**Volume per atom and density of states near the Fermi level of crystals of space group Amm2 that contain copper**

Below are the volume per atom and density of states near the Fermi level of 8 crystals of space group Amm2 that contain copper. The values come from PBE calculations done in GPAW, not from measurement.

```
crystal      volume per atom (Å³)  DOS within 0.2 eV of the Fermi level (states/eV per atom)
TiAl4Cu                      15.2                                                       0.34
Mn3CuAu2Sn2                  16.9                                                       0.73
Cu5AgSn2                     15.5                                                       0.27
Al3CoCuRu                    12.9                                                       0.44
Cu2Au2TeSe                   22.8                                                       0.10
Cu2AuSn                      16.6                                                       0.29
YVCoCu                       17.3                                                       0.75
BaSrCu2O4                    16.0                                                       0.18
```

Sorting by the volume per atom does not put the density of states near the Fermi level in any recognisable order here. At the top of the range in density of states near the Fermi level sits YVCoCu with 0.75 states/eV per atom, and at the bottom Cu2Au2TeSe with 0.10 states/eV per atom. Mn3CuAu2Sn2 and Cu2AuSn have nearly the same volume per atom (16.9 Å³ and 16.6 Å³), but clearly different density of states near the Fermi level: 0.73 states/eV per atom against 0.29 states/eV per atom.